Listed below are 13 crystals that contain arsenic. For each, the density, mean nearest-neighbour distance and Young's modulus were calculated with PET-OMat-S, using UPET 0.3.1.

```
crystal        structure  density (g/cm³)  mean nearest-neighbour distance (Å)  Young's modulus (GPa)
Al3Ga3Sb4As2        Pmm2             4.60                                 2.60                     78
LaInAs            I4_1md             6.38                                 2.94                     54
Sc5As4Se            I4/m             4.85                                 2.71                    130
AlIn4Sb4As            P1             5.18                                 2.70                     54
Cs4Sb3AsP2            Cm             3.74                                 3.01                     12
TaNb3As2N2          Pmm2             9.18                                 2.41                    298
Ca3AsBr3           Pm-3m             3.40                                 2.98                     57
Al4SbAs2P           Amm2             3.49                                 2.46                     89
Al3SbAs2            Imm2             3.81                                 2.52                     89
Ga4In4Sb5AsP2       Fmm2             5.17                                 2.60                     64
Mo3As2P            P-62c             8.26                                 2.52                    297
Al2B2AsP3           Amm2             3.04                                 2.14                    169
AlGa6Sb3As4          R3m             5.00                                 2.54                     80
```

Crystals with a larger mean nearest-neighbour distance mostly have a lower Young's modulus. This is a tendency, and exceptions occur. Against the trend, the Young's modulus of Sc5As4Se is higher than that of AlGa6Sb3As4, at 130 GPa against 80 GPa. This holds although the mean nearest-neighbour distance of Sc5As4Se is larger, at 2.71 Å against 2.54 Å.

Mo3As2P and AlGa6Sb3As4 have nearly the same mean nearest-neighbour distance, at 2.52 Å and 2.54 Å. Their values of the Young's modulus differ clearly, at 297 GPa and 80 GPa. The largest value of the Young's modulus is 298 GPa, for TaNb3As2N2. The smallest is 12 GPa, for Cs4Sb3AsP2.